The transverse speed of sound and maximum zone-centre phonon frequency without LO shift of crystals that contain antimony

The table below lists the transverse speed of sound and maximum zone-centre phonon frequency without LO shift of 17 crystals that contain antimony, all calculated with PBEsol in Quantum ESPRESSO 7.5.

```
crystal,structure,transverse speed of sound (km/s),"max. phonon at Γ, no LO shift (cm⁻¹)"
SrCa2SbN,P4/mmm,3.4,315.8
CaMg2Sb2,P-3m1,2.6,244.2
Al3Sb2As,I-4m2,2.8,349.8
In6Sb5P,Pmm2,2.0,293.5
InAlSb2,P-4m2,2.2,305.6
Ca2MgSbN,P4/mmm,3.8,448.2
Al2GaSb2As,Imm2,2.7,346.6
Li3Sb,Fm-3m,2.8,342.8
Al2GaSb3,P3m1,2.5,322.9
NbCoSb,half-Heusler,2.7,233.3
GaAlSb2,P3m1,2.4,316.4
BaMg2Sb2,P-3m1,2.4,237.2
Al6Sb5P,Pmm2,2.8,399.1
InBSbP,R3m,2.9,681.2
LiSbS2,R-3m,2.7,284.6
GaHgSbSe,R3m,1.8,227.6
BaCa2Sb2,P-3m1,2.1,183.7
```

- On the whole, crystals with a higher transverse speed of sound also have a higher maximum zone-centre phonon frequency without LO shift, though not every pair follows this.
- Not every crystal fits, though. NbCoSb has a higher transverse speed of sound than InAlSb2 (2.7 km/s against 2.2 km/s), yet a lower maximum zone-centre phonon frequency without LO shift (233.3 cm⁻¹ against 305.6 cm⁻¹).
- The maximum zone-centre phonon frequency without LO shift ranges from 183.7 cm⁻¹ for BaCa2Sb2 up to 681.2 cm⁻¹ for InBSbP.

Not all of these crystals are known to be makeable. Calculations like these cannot show that, and some of the crystals exist only on paper.